Results: density of states near the Fermi level and net spin moment per atom of crystals that contain manganese

This section reports the density of states near the Fermi level and net spin moment per atom of 8 crystals that contain manganese. The values were calculated with FLEUR MaX-R8.1, using revPBE. These calculations start from structures relaxed with a different method, PBE.

| crystal | DOS within 0.2 eV of the Fermi level (states/eV per atom) | net moment per atom (μB) |
|---|---|---|
| MnPtSb (half-Heusler) | 0.310 | 1.35 |
| Mn3NiPdPt (Pmm2) | 0.457 | 2.23 |
| ZrMn2 (cubic Laves) | 1.061 | 0.51 |
| Mn3Zn2Al (P4/mmm) | 0.708 | 1.40 |
| MnPdSb (half-Heusler) | 0.310 | 1.37 |
| MnCoB2 (Pmn2_1) | 0.495 | 0.49 |
| MnNiSb (half-Heusler) | 0.254 | 1.33 |
| Mn4AlGaB4 (C2/m) | 0.525 | 0.17 |

The lowest density of states near the Fermi level was calculated for MnNiSb, 0.254 states/eV per atom, whereas ZrMn2 reaches the highest density of states near the Fermi level in the set, 1.061 states/eV per atom. When the net spin moment per atom is compared with the density of states near the Fermi level across the table, no systematic trend emerges.